**Maximum zone-centre phonon frequency without LO shift and elastic constant C13 of crystals that contain silver from calculation**

The following table gives maximum zone-centre phonon frequency without LO shift and elastic constant C13 for 16 crystals that contain silver. The values were obtained with PET-OMat-S, as implemented in UPET.

```
crystal              max. phonon at Γ, no LO shift (cm⁻¹)  C13 (GPa)
CrAgS2 (R3m)                                          366         56
Al2NiCu4Ag (R3m)                                      295         78
CuAgPt (P3m1)                                         214         97
Al4CoNi2Ag (P4/mmm)                                   336        131
NiAg2Sn (P4/nmm)                                      186         88
CuAg2Sn (P3m1)                                        180         61
AlAgO2 (R-3m)                                         666         57
LiNd2AgBi4 (P-4m2)                                    312         38
Cu2Ag7Sn3 (P3m1)                                      183         50
InAgAu2Sb (P3m1)                                      116         63
Ba2AgAuP2 (P-6m2)                                     203         32
NiAg3 (P-6m2)                                         214         69
Al2Cu2Ag (R3m)                                        308         66
Al2Cu2Ag (R-3m)                                       300         71
AgAu3Pd (P3m1)                                        169         69
Ni4CuAgSn2 (R3m)                                      214         97
```

For these crystals, the maximum zone-centre phonon frequency without LO shift and the elastic constant C13 appear unrelated. Crystals that contain nickel, 5 in this table, reach a mean elastic constant C13 of 93 GPa. The remaining crystals have a mean of 60 GPa.